For 9 films that contain tin, the ionisation energy and minimum direct gap were calculated with MS2 using VASP, and the results are given in the following table. These calculations were based on structures that had earlier been relaxed with r2SCAN.

```
crystal          crystal structure             film  ionisation energy (eV)  minimum direct gap (eV)
SiSn(11-20)               wurtzite  6.3 Å, H-capped                     5.3                      2.7
GeSnO4(001)                 I4_1/a            8.0 Å                     8.1                      1.7
SnS2(110)                    I-42d           11.7 Å                     6.7                      2.0
HfSnO4(100)                   Cmmm           13.5 Å                     7.6                      1.9
SnO2(0001)                  P3_221           10.4 Å                     7.5                      2.1
GeSnSb2Te5(010)                 Cm           12.4 Å                     4.6                      0.6
Zn2SnO4(010)                  Pbam           14.6 Å                     6.3                      1.5
Si2GeSn(11-20)                 R3m  6.2 Å, H-capped                     5.0                      1.9
HfSnS4(110)                   Imma           10.4 Å                     6.4                      1.4
```

The largest minimum direct gap in the table was that of SiSn(11-20) (2.7 eV), and the smallest was that of GeSnSb2Te5(010) (0.6 eV). Within this table, the ionisation energy showed no consistent dependence on the minimum direct gap.